Computed data for crystals with the fluorite structure: volume per atom, linear thermal expansion coefficient at 300 K and Grüneisen parameter

Listed below are the volume per atom, linear thermal expansion coefficient at 300 K and Grüneisen parameter of 14 crystals with the fluorite structure. All values were calculated with LDA in Quantum ESPRESSO.

| crystal | volume per atom (Å³) | linear thermal expansion at 300 K (×10⁻⁶/K) | Grüneisen parameter at 300 K |
|---|---|---|---|
| LaH2 | 14.32 | 4.68 | 0.680 |
| ScH2 | 8.57 | 5.60 | 0.956 |
| CaH2 | 12.39 | 10.98 | 0.991 |
| VH2 | 5.89 | 4.52 | 1.087 |
| NbH2 | 7.56 | 4.10 | 1.184 |
| BaF2 | 18.69 | 14.92 | 1.578 |
| SrF2 | 15.14 | 15.26 | 1.596 |
| BaCl2 | 30.34 | 18.46 | 1.642 |
| CoSi2 | 12.23 | 7.81 | 1.660 |
| CaF2 | 12.59 | 15.85 | 1.707 |
| SrCl2 | 26.19 | 19.55 | 1.716 |
| CaCl2 | 23.07 | 22.00 | 1.957 |
| CdF2 | 12.47 | 15.36 | 1.984 |
| HgF2 | 13.58 | 19.12 | 2.461 |

In the table, the largest volume per atom belongs to BaCl2 (30.34 Å³) and the smallest volume per atom to VH2 (5.89 Å³). Where the volume per atom is larger, the linear thermal expansion coefficient at 300 K is mostly larger as well.

One exception is LaH2, whose volume per atom (14.32 Å³) is larger than that of CaH2 (12.39 Å³) while its linear thermal expansion coefficient at 300 K (4.68 ×10⁻⁶/K) is smaller than that of CaH2 (10.98 ×10⁻⁶/K). BaF2 is a further exception: its volume per atom is larger than that of CaF2 (18.69 Å³ vs. 12.59 Å³), yet its linear thermal expansion coefficient at 300 K is smaller than that of CaF2 (14.92 ×10⁻⁶/K vs. 15.85 ×10⁻⁶/K). For CoSi2 and CdF2, the volume per atom is almost the same (12.23 Å³, 12.47 Å³), while the linear thermal expansion coefficient at 300 K differs clearly (7.81 ×10⁻⁶/K, 15.36 ×10⁻⁶/K).